Computed ionisation energy, minimum direct gap and electron affinity for a set of films that contain oxygen

The following table reports calculated ionisation energy, minimum direct gap and electron affinity for 12 films that contain oxygen, obtained with PBEsol+D3(BJ) in SIESTA 5.4.2. All calculations were performed on structures that had previously been relaxed with PBEsol.

| crystal | crystal structure | film | ionisation energy (eV) | minimum direct gap (eV) | electron affinity (eV) |
|---|---|---|---|---|---|
| NaAgO2(100) | C2/m | 5.6 Å | 5.53 | 0.9 | 4.89 |
| AlGaO3(11-20) | R3c | 7.3 Å | 7.05 | 2.2 | 4.83 |
| MgGeO3(100) | Pnma | 7.7 Å | 6.43 | 2.0 | 4.49 |
| Sb2O3(001) | Pccn | 5.4 Å | 5.87 | 0.4 | 5.45 |
| Si2N2O(010) | Cmc2_1 | 8.3 Å | 6.56 | 3.1 | 3.55 |
| NaAlO2(11-20) | R-3m | 8.6 Å | 4.91 | 3.2 | 1.74 |
| SiO2(110) | C222_1 | 13.1 Å | 6.88 | 2.0 | 4.83 |
| In2Ag3BiO6(010) | C2/m | 5.1 Å | 4.79 | 1.2 | 3.63 |
| GeO2(110) | rutile | 9.4 Å | 7.61 | 1.2 | 6.37 |
| ZnSnO3(0001) | R-3 | 4.7 Å | 6.64 | 2.8 | 3.86 |
| Al2O3(100) | C2/m | 5.8 Å | 7.14 | 4.2 | 2.97 |
| Ga2O3(100) | C2/m | 11.9 Å | 7.06 | 2.1 | 4.93 |

Of all entries, the minimum direct gap is largest for Al2O3(100), at 4.2 eV, and smallest for Sb2O3(001), at 0.4 eV. For the majority of entries, a crystal whose electron affinity is larger than that of another has a smaller minimum direct gap. This trend is not without exceptions. AlGaO3(11-20) has a larger electron affinity than In2Ag3BiO6(010) (4.83 eV against 3.63 eV), yet its minimum direct gap is larger (2.2 eV against 1.2 eV). A mean minimum direct gap of 3.2 eV is found for the 3 crystals that contain aluminium, and one of 1.7 eV for all others.